**Calculated densities of states near the Fermi level for crystals that contain molybdenum**

This entry covers 8 crystals that contain molybdenum. Their densities of states near the Fermi level come from PBEsol calculations run in FLEUR. Each crystal structure had first been relaxed with r2SCAN, and these calculations build on that. The mean atomic mass needs no calculation, since the formula alone fixes it.

```json
[
  {"crystal": "W7Mo", "structure": "C2/m", "DOS within 0.2 eV of the Fermi level (states/eV per atom)": 0.496, "mean atomic mass (u)": 173},
  {"crystal": "Ti2TaMoSi4", "structure": "Pmm2", "DOS within 0.2 eV of the Fermi level (states/eV per atom)": 0.437, "mean atomic mass (u)": 61},
  {"crystal": "NbCo6Mo", "structure": "P-6m2", "DOS within 0.2 eV of the Fermi level (states/eV per atom)": 0.994, "mean atomic mass (u)": 68},
  {"crystal": "ZrMo2", "structure": "cubic Laves", "DOS within 0.2 eV of the Fermi level (states/eV per atom)": 0.558, "mean atomic mass (u)": 94},
  {"crystal": "ZrTaMoSi6", "structure": "P2", "DOS within 0.2 eV of the Fermi level (states/eV per atom)": 0.293, "mean atomic mass (u)": 60},
  {"crystal": "TiAl6Mo", "structure": "C2/m", "DOS within 0.2 eV of the Fermi level (states/eV per atom)": 0.247, "mean atomic mass (u)": 38},
  {"crystal": "MoN", "structure": "P6_3/mmc", "DOS within 0.2 eV of the Fermi level (states/eV per atom)": 0.384, "mean atomic mass (u)": 55},
  {"crystal": "AlMo3", "structure": "Pm-3n", "DOS within 0.2 eV of the Fermi level (states/eV per atom)": 0.453, "mean atomic mass (u)": 79}
]
```

The density of states near the Fermi level ranges from 0.247 states/eV per atom for TiAl6Mo up to 0.994 states/eV per atom for NbCo6Mo. In general, where the mean atomic mass is higher, the density of states near the Fermi level is higher too, with some exceptions. W7Mo and NbCo6Mo go against this: W7Mo has a mean atomic mass of 173 u and NbCo6Mo one of 68 u, but the density of states near the Fermi level is 0.496 states/eV per atom for W7Mo and 0.994 states/eV per atom for NbCo6Mo, so that of W7Mo is lower.